**Crystals of the CsCl type and their density, bulk modulus and lattice parameter a**

This page gathers density, bulk modulus and lattice parameter a for 6 crystals of the CsCl type. None of these numbers are measured. They come from optB86b-vdW calculations run in VASP 6.6.1.

```
crystal  density (g/cm³)  bulk modulus (GPa)   a (Å)
TiCo                 6.9               171.2  2.9498
ThBi                12.2                79.6  3.9146
CaPd                 5.7                61.9  3.4903
CuPd                10.6               169.6  2.9877
MnCo                 8.4               210.9  2.8258
AlCo                 6.3               186.8  2.8353
```

Crystals with a higher bulk modulus tend to have a smaller lattice parameter a, though not in every case. The tendency does not hold for ThBi and CaPd. The bulk modulus of ThBi is 79.6 GPa and that of CaPd is 61.9 GPa, but the lattice parameter a of ThBi (3.9146 Å) is larger than that of CaPd (3.4903 Å).